Calculations with optB88-vdW in SIESTA 5.4.2 were carried out for 11 crystals that contain arsenic, and the resulting minimum direct gaps are tabulated below. The calculations were performed on structures previously relaxed with PBE. The column of mean atomic masses was derived from the formulas, not from the calculations.

```
crystal    structure  mean atomic mass (u)  minimum direct gap (eV)
BaGa2As2      P2_1/c                  85.3                    1.286
SrZn2As2       P-3m1                  73.6                    0.336
AlGaInAs3       Imm2                  72.7                    0.298
K4ZnBiAs         R3m                  72.2                    0.472
Ba3BAsO3    P6_3/mmc                  68.2                    1.965
AlGa2As3        Imm2                  65.2                    0.613
Al5GaAs6        P31m                  54.5                    1.498
Sr3BAsO3    P6_3/mmc                  49.6                    2.115
Ga2BAsN4          Pm                  35.2                    1.673
Ca3BAsO3    P6_3/mmc                  31.7                    2.276
Sc2AsPO8       I-4m2                  27.0                    3.690
```

A tendency can be seen in the table: where the mean atomic mass is higher, the minimum direct gap is usually smaller. The trend does not hold for BaGa2As2 and AlGaInAs3: although BaGa2As2 has the higher mean atomic mass of the two (85.3 u against 72.7 u), its minimum direct gap of 1.286 eV is larger than the 0.298 eV of AlGaInAs3.

Whether all of these crystals can actually be made is not shown by calculations of this kind, and some exist only on paper.